## Computed density, band gap, formation energy and lattice parameter a, crystals with the cubic perovskite structure

This data set lists the density, band gap, formation energy and lattice parameter a of 10 crystals with the cubic perovskite structure. All values were calculated with LDA in Quantum ESPRESSO 7.5. Band gaps calculated with LDA are usually smaller than measured ones.

```
crystal  density (g/cm³)  band gap (eV)  formation energy (eV/atom)   a (Å)
CaHfO3             6.725            3.7                       -3.59  4.0375
SrHfO3             7.738            3.8                       -3.74  4.0697
SnPbO3             9.436            1.6                       -1.66  4.0372
TaPbO3            11.239            0.0                       -2.38  4.0092
SrZrO3             5.477            3.3                       -3.63  4.0971
SrSnO3             6.492            1.7                       -2.55  4.0218
CsNbO3             6.763            1.3                       -2.70  4.0661
BaTiS3             4.450            0.0                       -1.83  4.7175
SrTiO3             5.334            1.9                       -3.58  3.8513
BaSnO3             7.371            1.0                       -2.57  4.0915
```

Moving down the group in the series SrTiO3 1.9 eV, SrZrO3 3.3 eV, SrHfO3 3.8 eV, the band gap goes up with each step. As a rule, though not without exception, a larger band gap is accompanied by a lower formation energy in this set. The trend does not hold for SnPbO3 and TaPbO3. Although SnPbO3 has the larger band gap of the two (1.6 eV versus 0.0 eV), its formation energy of -1.66 eV/atom is higher than that of TaPbO3 (-2.38 eV/atom). SrSnO3 and CsNbO3 also run against the trend. At 1.7 eV, the band gap of SrSnO3 is larger than that of CsNbO3, which is 1.3 eV. Even so, SrSnO3 has the higher formation energy: -2.55 eV/atom, compared with -2.70 eV/atom for CsNbO3. Of the crystals in the table, 4 contain strontium. Their mean band gap is 2.7 eV, whereas the others average 1.3 eV.